**Calculated band gap, effective hole mass, volume per atom and effective electron mass in crystals that contain selenium**

Calculations with LDA in CP2K gave band gap, effective hole mass, volume per atom and effective electron mass for 8 crystals that contain selenium. The table collects the results.

| crystal | structure | band gap (eV) | hole mass (mₑ) | volume per atom (Å³) | electron mass (mₑ) |
|---|---|---|---|---|---|
| MgSe | zinc blende | 2.3 | 0.443 | 25.91 | 0.17 |
| MgCdSeS | P3m1 | 1.2 | 0.360 | 25.11 | 0.14 |
| SnSe2 | Fdd2 | 1.0 | 0.285 | 28.64 | 0.14 |
| MgCd3Se4 | P-43m | 0.8 | 0.205 | 27.14 | 0.08 |
| Mg6ZnGeSe8 | C2/m | 0.4 | 0.582 | 20.07 | 0.24 |
| CdSe | wurtzite | 0.4 | 0.131 | 27.55 | 0.04 |
| Ga4Te2SeS | Pm | 0.4 | 0.242 | 25.82 | 0.28 |
| Mo2TeSeS2 | R3m | 0.3 | 0.822 | 19.29 | 0.54 |

A larger effective hole mass mostly goes with a larger effective electron mass. This is a tendency, not a strict rule. The tendency fails for MgSe and Ga4Te2SeS. The effective hole mass is 0.443 mₑ for MgSe and 0.242 mₑ for Ga4Te2SeS. The effective electron mass is 0.17 mₑ for MgSe and 0.28 mₑ for Ga4Te2SeS, so that of MgSe is smaller.

The effective electron mass ranges from 0.04 mₑ for CdSe to 0.54 mₑ for Mo2TeSeS2. Split the table by whether the crystals contain cadmium. The 3 that do have a mean effective electron mass of 0.09 mₑ. The others have a mean of 0.27 mₑ.